Using the unnamed code, PBE calculations were carried out for 8 crystals that contain silicon. The table holds their calculated refractive index, minimum optical phonon frequency and effective electron mass.

```
crystal            long-wavelength refractive index  min. optical phonon at Γ (cm⁻¹)  electron mass (mₑ)
SiPb2N2Cl2 (C2/m)                             2.280                          -193.03               0.556
Hf3Si3N8 (Imm2)                               2.708                          -125.26               0.472
TiSiO4 (F-43m)                                1.612                            25.41               3.821
K2CdSiSe4 (I-4)                               2.235                            35.87               0.281
ZrSiO4 (F-43m)                                1.522                            49.05               0.670
HfSiO4 (F-43m)                                1.499                            49.24               0.647
Rb2SiF6 (Fm-3m)                               1.370                            52.89               0.548
Si9Ge3N16 (P1)                                2.125                           151.50               0.496
```

The highest minimum optical phonon frequency in the table belonged to Si9Ge3N16 (151.50 cm⁻¹), the lowest to SiPb2N2Cl2 (-193.03 cm⁻¹). Crystals with a higher refractive index mostly had a lower minimum optical phonon frequency. Si9Ge3N16 and ZrSiO4 went against this tendency. Si9Ge3N16 had the higher refractive index (2.125 against 1.522), yet its minimum optical phonon frequency (151.50 cm⁻¹) was higher than that of ZrSiO4 (49.05 cm⁻¹). The series TiSiO4 25.41 cm⁻¹, ZrSiO4 49.05 cm⁻¹, HfSiO4 49.24 cm⁻¹ differed in one element only, taken down a group, and the minimum optical phonon frequency grew at each step. A negative frequency in the table marked an imaginary phonon mode and meant that the structure, as computed, was not stable.